Minimum direct gaps of crystals that contain iodine

For 8 crystals that contain iodine, the minimum direct gaps were calculated with r2SCAN+rVV10, using VASP 6.6.1. The results are given in the following table. Structural relaxation had been carried out separately, with r2SCAN+D3(BJ), prior to these calculations. Unlike the other columns, the mean atomic mass was derived from the formula of each crystal rather than calculated.

```json
[
  {"crystal": "BiTeI", "structure": "P6_3mc", "mean atomic mass (u)": 154, "minimum direct gap (eV)": 1.53},
  {"crystal": "PbI2", "structure": "CdI2 type", "mean atomic mass (u)": 154, "minimum direct gap (eV)": 2.60},
  {"crystal": "PbI2", "structure": "P3m1", "mean atomic mass (u)": 154, "minimum direct gap (eV)": 2.60},
  {"crystal": "HgI2", "structure": "Cmc2_1", "mean atomic mass (u)": 151, "minimum direct gap (eV)": 2.39},
  {"crystal": "InTeI", "structure": "P2_1/c", "mean atomic mass (u)": 123, "minimum direct gap (eV)": 1.48},
  {"crystal": "SbAsI6", "structure": "R3", "mean atomic mass (u)": 120, "minimum direct gap (eV)": 2.14},
  {"crystal": "InCuI4", "structure": "C2/m", "mean atomic mass (u)": 114, "minimum direct gap (eV)": 0.41},
  {"crystal": "TaI2Cl2", "structure": "Immm", "mean atomic mass (u)": 101, "minimum direct gap (eV)": 1.37}
]
```

The minimum direct gap and the mean atomic mass tended to rise together: where the minimum direct gap was larger, the mean atomic mass was usually higher as well. An exception to this tendency was HgI2: its minimum direct gap was larger than that of BiTeI (2.39 eV against 1.53 eV), yet its mean atomic mass was lower (151 u against 154 u).